# Comparing crystals of space group P-6m2 by elastic constant C13, elastic constant C33, formation energy and elastic constant C11

This step of the workflow collects the elastic constant C13, elastic constant C33, formation energy and elastic constant C11 of 9 crystals of space group P-6m2, each calculated with PET-OMat-S using UPET 0.3.1.

```
crystal	C13 (GPa)	C33 (GPa)	formation energy (eV/atom)	C11 (GPa)
VIr6Re	197	723.30	-0.356	636
CuRu3	143	384.44	0.118	447
TaNbCo4	127	348.77	-0.185	370
Ti6CrGeC4	114	348.40	-0.692	345
AlInCu2Pt2	85	280.57	-0.376	232
Al6CuRu	52	214.78	-0.257	158
Ti2SiGe	106	182.66	-0.396	107
AgPd2Sn	81	141.61	-0.195	99
Al7Ni	60	117.18	-0.083	126
```

At 0.118 eV/atom, the formation energy of CuRu3 is the highest in this set, while Ti6CrGeC4 has the lowest formation energy, -0.692 eV/atom. Knowing the elastic constant C11 of a crystal in this set says little about its formation energy.